Results for crystals that contain zinc: mean nearest-neighbour distance and formation energy

Below are the mean nearest-neighbour distance and formation energy of 12 crystals that contain zinc, all calculated with r2SCAN using the unnamed code.

\begin{tabular}{lrrr}
\hline
crystal & structure & mean nearest-neighbour distance (Å) & formation energy (eV/atom) \\
\hline
LaZn2 & P6/mmm & 2.8532 & -0.3659 \\
La2ZnAg2Sn & Pc & 2.8336 & -0.4574 \\
ZnHgSnTe3 & Imm2 & 2.8017 & -0.1927 \\
Zn2Sn & antifluorite & 2.7517 & 0.1599 \\
MgZn7 & P-6m2 & 2.7329 & 0.0030 \\
ZnNi & P4/mmm & 2.4844 & -0.2503 \\
ZnAu2SnS4 & I-42m & 2.4049 & -0.3174 \\
MgZn2S3 & Pmm2 & 2.3553 & -1.2081 \\
ZnCu2SiSe4 & I-4 & 2.3526 & -0.4921 \\
ZnCu2PbS4 & I-42m & 2.3397 & -0.4941 \\
TiZnCu2Se2S2 & Ama2 & 2.3221 & -0.7434 \\
Mg2ZnO3 & P6\_3/mmc & 2.0071 & -2.4656 \\
\hline
\end{tabular}

Crystals with a larger mean nearest-neighbour distance mostly have a higher formation energy as well. An exception to this is LaZn2. Its mean nearest-neighbour distance (2.8532 Å) is larger than that of MgZn7 (2.7329 Å), yet its formation energy (−0.3659 eV/atom) is lower than the 0.0030 eV/atom of MgZn7. In this set, LaZn2 has the largest mean nearest-neighbour distance and Mg2ZnO3 the smallest mean nearest-neighbour distance, with values of 2.8532 Å and 2.0071 Å.